Crystals that contain oxygen and their calculated band gap and mean nearest-neighbour distance

We have now completed PBEsol calculations in CP2K 2026.2 for 7 crystals that contain oxygen, and the table below gives the resulting band gap and mean nearest-neighbour distance for each of them.

```
crystal,band gap (eV),mean nearest-neighbour distance (Å)
MoO3 (ReO3 type),0.00,1.903
CuO (zinc blende),0.00,1.942
HfSiO4 (R-3m),1.78,1.967
Zn2CdO3 (P3m1),0.00,2.000
TaNbBi2O8 (P2),2.40,2.002
CaZn2O3 (P3m1),1.05,2.006
TaBiO4 (Cmmm),1.80,2.034
```

The table suggests that a larger band gap goes, more often than not, with a larger mean nearest-neighbour distance. The comparison between HfSiO4 and Zn2CdO3 runs the other way. Although the band gap of HfSiO4 is larger, at 1.78 eV against 0.00 eV, its mean nearest-neighbour distance is smaller, at 1.967 Å against 2.000 Å.